Here are 7 crystals that contain sulfur with their shear modulus, Poisson's ratio, volume per atom and elastic constant C12. The values were calculated with PET-OMat-S, using UPET.

```
crystal,structure,shear modulus (GPa),Poisson's ratio,volume per atom (Å³),C12 (GPa)
LaNi2PbS6,Fm-3m,11.80,0.434,18.979,67.53
Cd2TeS,R3m,12.27,0.365,31.044,30.86
Sr2CdMoS6,I4/m,18.03,0.359,22.870,42.51
ZnCd5Se3S3,P3m1,16.57,0.350,26.981,39.50
Ga2CdS4,spinel,25.73,0.337,20.833,64.40
CdCoC2S6,R-3,22.85,0.323,17.287,41.28
KIrS2,P-3m1,39.85,0.258,20.773,41.76
```

The Poisson's ratio is highest for LaNi2PbS6 (0.434) and lowest for KIrS2 (0.258). The shear modulus and the Poisson's ratio mostly move in opposite directions here, with a higher shear modulus usually meaning a lower Poisson's ratio. An example that does not fit is Sr2CdMoS6, whose shear modulus of 18.03 GPa is higher than the 16.57 GPa of ZnCd5Se3S3, while its Poisson's ratio, at 0.359, is higher than the 0.350 of ZnCd5Se3S3. Keep in mind that calculations like these don't tell us whether all of these crystals can actually be made. Some of them exist only on paper.